Table of minimum direct gap and bulk modulus for crystals that contain tellurium

I calculated the minimum direct gap and bulk modulus for 8 crystals that contain tellurium with PBE+D3, using CP2K, and list the results below. The calculations do not establish that each of these crystals can be made, and some of them are purely hypothetical.

```
crystal       structure  minimum direct gap (eV)  bulk modulus (GPa)
LiIn2AgTe4          I-4                      0.8               35.29
CdTe        zinc blende                      0.6               39.85
LiSbTe2            R-3m                      0.5               37.49
AlInCu2Te4          I-4                      0.4               53.40
Ga2TeSe             R3m                      0.4               27.18
Sb2Te2S             R3m                      0.4               38.54
GaAgTe2           I-42d                      0.3               46.40
GaInTeSe          P-6m2                      0.2               27.00
```

For these crystals, minimum direct gap and bulk modulus appear unrelated. The bulk modulus is highest for AlInCu2Te4 and lowest for GaInTeSe.